For 10 crystals that contain silicon I computed the density and volume per atom with PET-OMat-S+D3(BJ) in UPET 0.3.1. The table gives the results. The mean atomic mass requires no calculation beyond the formula itself.

| crystal | mean atomic mass (u) | density (g/cm³) | volume per atom (Å³) |
|---|---|---|---|
| SiO2 (I4_1/amd) | 20.0 | 3.84 | 8.66 |
| SiSn3O8 (C2/m) | 42.7 | 6.36 | 11.14 |
| CdMoSiO6 (P312) | 36.9 | 5.38 | 11.39 |
| SiO2 (Pccn) | 20.0 | 2.41 | 13.77 |
| SiO2 (P6_322) | 20.0 | 2.13 | 15.64 |
| TiSi2O6 (C222) | 22.2 | 2.34 | 15.80 |
| Si2SnO6 (C222) | 30.1 | 3.08 | 16.22 |
| SiSe2 (Ibam) | 62.0 | 3.80 | 27.07 |
| Cu2HgSiTe4 (I-42m) | 108.3 | 6.55 | 27.43 |
| CdSiBi2 (I-42d) | 139.6 | 6.89 | 33.62 |

CdSiBi2 has the largest volume per atom in the table (33.62 Å³), and SiO2 (I4_1/amd) has the smallest volume per atom (8.66 Å³). Crystals with a higher mean atomic mass mostly have a larger volume per atom as well. SiSn3O8 and SiO2 (P6_322) go against this. SiSn3O8 has the higher mean atomic mass of the two (42.7 u against 20.0 u), but its volume per atom of 11.14 Å³ is smaller than the 15.64 Å³ of SiO2 (P6_322). For the 7 crystals that contain oxygen, the volume per atom averages 13.23 Å³, while the others average 29.37 Å³.